# Table: maximum zone-centre phonon frequency without LO shift and density of crystals that contain lithium

This entry records the maximum zone-centre phonon frequency without LO shift and density of 7 crystals that contain lithium. The values came from r2SCAN calculations run in the unnamed code.

```
crystal             max. phonon at Γ, no LO shift (cm⁻¹)  density (g/cm³)
LiNiBC (P4/nmm)                                   1259.5              3.4
Li2CuO2 (Immm)                                     632.5              3.8
Li4TiNb3 (Im-3m)                                   478.0              4.8
LiTa2Mo (Heusler)                                  457.1             11.9
Li6BrClO2 (P4/mmm)                                 571.1              2.6
LiAg7 (Fm-3m)                                      273.1              9.3
LiAg3 (Cu3Au type)                                 293.7              8.3
```

In most cases, a crystal with a higher maximum zone-centre phonon frequency without LO shift showed a lower density. Against this tendency, the density of LiNiBC (3.4 g/cm³) was higher than that of Li6BrClO2 (2.6 g/cm³), even though LiNiBC had the higher maximum zone-centre phonon frequency without LO shift (1259.5 cm⁻¹ against 571.1 cm⁻¹). The density was highest for LiTa2Mo (11.9 g/cm³) and lowest for Li6BrClO2 (2.6 g/cm³).